### Computed net spin moment per atom, mean nearest-neighbour distance and density for a set of crystals of space group Cm

Listed: net spin moment per atom, mean nearest-neighbour distance and density of 7 crystals of space group Cm. All values were calculated with PBEsol in the unnamed plane-wave code.

| crystal | net moment per atom (μB) | mean nearest-neighbour distance (Å) | density (g/cm³) |
|---|---|---|---|
| TiV2RuO8 | 0.02 | 1.8143 | 4.593 |
| Ti2VWO8 | 0.19 | 1.8644 | 5.263 |
| Zn4Cd3CuO8 | 0.06 | 2.0010 | 6.256 |
| Gd3GaO6 | 2.10 | 2.0671 | 7.139 |
| MnFeP2 | 0.12 | 2.2249 | 6.539 |
| MnCdTeSe | 0.00 | 2.5555 | 5.426 |
| Cs4Ti2S5 | 0.00 | 2.6811 | 3.018 |

Crystals with a higher density mostly have a larger net spin moment per atom as well. An exception is Zn4Cd3CuO8: its density is higher than that of Ti2VWO8 (6.256 g/cm³ against 5.263 g/cm³), yet its net spin moment per atom is smaller (0.06 μB against 0.19 μB).